For 12 crystals that contain phosphorus, I calculated the band gap and effective hole mass with RPBE in SIESTA 5.4.2, and the results are in the table below. Relaxation of the structures was done earlier, with PBE. Unlike the other columns, the mean atomic mass is simply worked out from the formula.

```
crystal      structure  band gap (eV)  mean atomic mass (u)  hole mass (mₑ)
Ga2B2PN3            Cm          1.184                 29.26           0.461
BaSr2P2O8         R-3m          5.481                 38.65           2.165
Al2AsP              Pm          1.407                 39.96           0.292
AlGa4P5          I-4m2          1.721                 46.07           0.239
Al5As4P           Imm2          1.567                 46.56           0.261
Al2Ga4As3P3       P3m1          0.984                 54.21           0.222
K2Zn3P2Br2        Ima2          2.452                 55.12           1.194
Al2In2AsP3         R3m          1.493                 56.43           0.233
Ga10SbAsP8          Pm          0.522                 57.09           0.206
Al2In4As3P3       P3m1          0.622                 69.24           0.157
Ga2In3As2P3       Imm2          0.387                 72.67           0.090
In5AsP4           Imm2          0.468                 77.29           0.104
```

The largest effective hole mass belongs to BaSr2P2O8 (2.165 mₑ), while Ga2In3As2P3 has the smallest (0.090 mₑ). Where the effective hole mass is larger, the band gap tends to be larger too. Ga2B2PN3 doesn't follow this. Its effective hole mass is larger than that of AlGa4P5 (0.461 mₑ against 0.239 mₑ), yet its band gap, 1.184 eV, is smaller than the 1.721 eV of AlGa4P5. Averaged over the 8 crystals that contain arsenic, the effective hole mass comes to 0.196 mₑ. For the rest it is 1.015 mₑ. With RPBE, the calculated band gaps usually come out smaller than the measured values.